**Crystals that contain selenium and their calculated formation energy, maximum zone-centre phonon frequency without LO shift, minimum optical phonon frequency and bulk modulus**

Using PBEsol in the unnamed plane-wave code, we obtain the formation energy, maximum zone-centre phonon frequency without LO shift, minimum optical phonon frequency and bulk modulus of 7 crystals that contain selenium. The table below lists the results.

| crystal | structure | formation energy (eV/atom) | max. phonon at Γ, no LO shift (cm⁻¹) | min. optical phonon at Γ (cm⁻¹) | bulk modulus (GPa) |
|---|---|---|---|---|---|
| In4Se3S | Pm-3m | -0.4304 | 155 | 34.3 | 60.27 |
| NaAuSe | P4/nmm | -0.4281 | 171 | -86.7 | 43.21 |
| SnPbSeS | R3m | -0.5006 | 185 | 42.4 | 57.15 |
| ZnPbSeS | P4/mmm | -0.2959 | 227 | -142.1 | 63.00 |
| Ba3SeS2 | P-3m1 | -2.1279 | 227 | 63.1 | 44.30 |
| Mg6Se5S | C2/m | -1.2967 | 334 | 104.2 | 66.61 |
| CdCu2SiSe4 | Ama2 | -0.2559 | 366 | 40.8 | 62.57 |

Where the formation energy is higher, the minimum optical phonon frequency is mostly lower. Compared with NaAuSe, CdCu2SiSe4 has a higher formation energy, -0.2559 eV/atom against -0.4281 eV/atom, but a minimum optical phonon frequency that is higher, 40.8 cm⁻¹ against -86.7 cm⁻¹. CdCu2SiSe4 has the highest formation energy in the table, -0.2559 eV/atom, and Ba3SeS2 has the lowest, -2.1279 eV/atom. A close match in formation energy, -0.4304 eV/atom for In4Se3S and -0.4281 eV/atom for NaAuSe, comes here with a clear gap in minimum optical phonon frequency, 34.3 cm⁻¹ against -86.7 cm⁻¹.

In the table, a negative frequency denotes an imaginary frequency, and an imaginary frequency shows that the structure is not stable in this form.